# Work function and surface energy for a set of films that contain iridium

The table lists work function and surface energy for 8 films that contain iridium. All values were calculated with PBEsol in Quantum ESPRESSO.

| crystal | crystal structure | film | work function (eV) | surface energy (J/m²) |
|---|---|---|---|---|
| IrSnO4(110) | I4_1md | 4.6 Å | 5.85 | 1.55 |
| Ni2Ir3(100) | C2/m | 11.3 Å | 5.48 | 3.04 |
| Co3IrRu(110) | I4mm | 7.4 Å | 5.07 | 3.03 |
| NiIrSiGe(010) | Pmc2_1 | 17.8 Å | 4.87 | 2.71 |
| PtIrSiGe(100) | Pmn2_1 | 5.4 Å | 4.87 | 1.89 |
| TiIrSi2(010) | Pmc2_1 | 4.6 Å | 4.84 | 1.73 |
| LiIr3(100) | Imm2 | 8.0 Å | 4.54 | 2.90 |
| LaIr2Si2(100) | P4/nmm | 6.3 Å | 3.98 | 1.73 |

- In this table, the work function does not follow the surface energy in any clear way.
- At 3.04 J/m², the surface energy of Ni2Ir3(100) is the highest in the table. The lowest is that of IrSnO4(110), at 1.55 J/m².
- The 4 crystals that contain silicon have a mean surface energy of 2.02 J/m², the others a mean of 2.63 J/m².